Each of the 18 elemental crystals in the table was calculated with PBE in the unnamed plane-wave code, and the columns give the density and volume per atom that came out.

```
crystal  structure  density (g/cm³)  volume per atom (Å³)
Cu        I4_1/amd              8.0                  13.2
Sn        I4_1/amd              6.9                  28.4
Sc          I4/mmm              3.0                  25.0
C             Fdd2              2.6                   7.5
As            Cmm2              4.9                  25.4
In           P-62m              6.8                  28.0
Sr            Cmcm              2.6                  55.6
Hf            R-3m             13.2                  22.5
Zr            Fddd              6.6                  23.0
Ga          P2_1/m              6.0                  19.2
Cs           Fm-3m              1.6                 137.0
As            Fddd              4.9                  25.1
Be          P4_322              1.5                   9.9
Se           Pm-3n              6.3                  20.8
Ho             hcp              7.9                  34.6
C           I4/mcm              3.1                   6.4
Si            Ccce              2.6                  18.2
Sn            C2/m              7.1                  27.6
```

In this table the volume per atom and the density show no clear relation to each other. Density equals the mean atomic mass divided by the volume per atom. With the mass in u and the volume in Å³, multiplying by 1.6605 gives g/cm³. Hf has the highest density in the table, at 13.2 g/cm³, and Be has the lowest density, at 1.5 g/cm³.

Measured volumes are usually slightly smaller than those from PBE, and measured densities correspondingly slightly higher.